Computed volume per atom and minimum direct gap across crystals that contain germanium

For this table we calculated the volume per atom and minimum direct gap of 11 crystals that contain germanium, using vdW-DF-cx as implemented in SIESTA 5.4.2. Mean atomic masses are taken from the formulas and are not part of the calculated output.

```
crystal          structure  volume per atom (Å³)  mean atomic mass (u)  minimum direct gap (eV)
Si3GeO8               Pmmm                  8.41                  23.7                      3.4
GeO2              P4_2/mnm                  9.77                  34.9                      0.8
HfZn4Si2GeN8            P1                 11.44                  42.6                      2.9
ZrZn4Si2GeN8            P1                 11.48                  37.1                      2.9
Ca2GeO4             I4/mmm                 11.93                  31.0                      3.2
GeSnO3                C2/m                 13.47                  47.9                      1.1
GeO2                P6_222                 16.37                  34.9                      2.8
SiGe                  Pmma                 21.95                  50.4                      0.6
SiGe                  P3m1                 22.07                  50.4                      0.7
CaMgGe        half-Heusler                 25.73                  45.7                      1.4
GeSe2                 Ibam                 29.12                  76.9                      0.8
```

The volume per atom spans from 8.41 Å³ for Si3GeO8 up to 29.12 Å³ for GeSe2. On the whole, volume per atom and mean atomic mass rise together here: a larger volume per atom usually comes with a higher mean atomic mass. The trend does not hold for GeO2 (P6_222) and HfZn4Si2GeN8. GeO2 (P6_222) has a larger volume per atom than HfZn4Si2GeN8 (16.37 Å³ and 11.44 Å³). Its mean atomic mass of 34.9 u is still lower than the 42.6 u of HfZn4Si2GeN8. CaMgGe likewise does not follow the tendency when set against SiGe (Pmma). With 25.73 Å³, its volume per atom is larger than the 21.95 Å³ of SiGe (Pmma), while its mean atomic mass is lower, at 45.7 u compared with 50.4 u.